The 11 point defects in crystals that contain chlorine in the table below were treated with PBE+D3(BJ) in VASP, and their calculated defect formation energy, outward shift of the neighbours and maximum gap near the Fermi level are listed.

| crystal | crystal structure | defect | defect formation energy (eV) | mean outward shift of neighbours (Å) | max. gap near the Fermi level (eV) |
|---|---|---|---|---|---|
| Cd2I3Cl | R-3m | Cl-on-I antisite, cell of 24 atoms | −0.4 | −0.04 | 1.987 |
| Mg3Cl5F | P3m1 | F vacancy, cell of 35 atoms | 6.3 | 0.08 | 3.319 |
| CuBiSCl2 | Cmcm | S vacancy, cell of 29 atoms | 2.8 | 0.48 | 0.591 |
| HfCl4 | P2/c | Cl vacancy (1-fold site), cell of 29 atoms | 3.7 | 0.66 | 2.739 |
| MgCl2 | R-3m | Cl vacancy, cell of 35 atoms | 1.7 | −0.05 | 3.289 |
| ZrCl4 | P2/c | Cl vacancy (2-fold site), cell of 29 atoms | 1.4 | 0.32 | 2.841 |
| HfNCl | Pmmn | Cl vacancy, cell of 23 atoms | 4.5 | 0.02 | 1.522 |
| Ti2BrN2Cl | R3m | N-on-Cl antisite, cell of 24 atoms | 5.3 | 0.04 | 0.965 |
| ZrNCl | R-3m | N vacancy, cell of 23 atoms | 3.2 | 0.02 | 0.974 |
| NbS2Cl2 | C2/m | Nb vacancy, cell of 29 atoms | 5.5 | −0.01 | 0.702 |
| AlCl3 | C2/m | Cl vacancy (site 1 of 2), −1.5% biaxial strain in the (001) plane, cell of 31 atoms | 1.8 | −0.04 | 2.452 |

Of the crystals considered, the F vacancy in Mg3Cl5F has the largest maximum gap near the Fermi level, at 3.319 eV, whereas the S vacancy in CuBiSCl2, at 0.591 eV, has the smallest. We find no evident correlation between the defect formation energy and the maximum gap near the Fermi level across these crystals. The 3 crystals that contain nitrogen have a mean maximum gap near the Fermi level of 1.154 eV, compared with 2.240 eV for the remainder. All defects are treated in the neutral charge state, with the elemental phases as the reservoirs for added or removed atoms.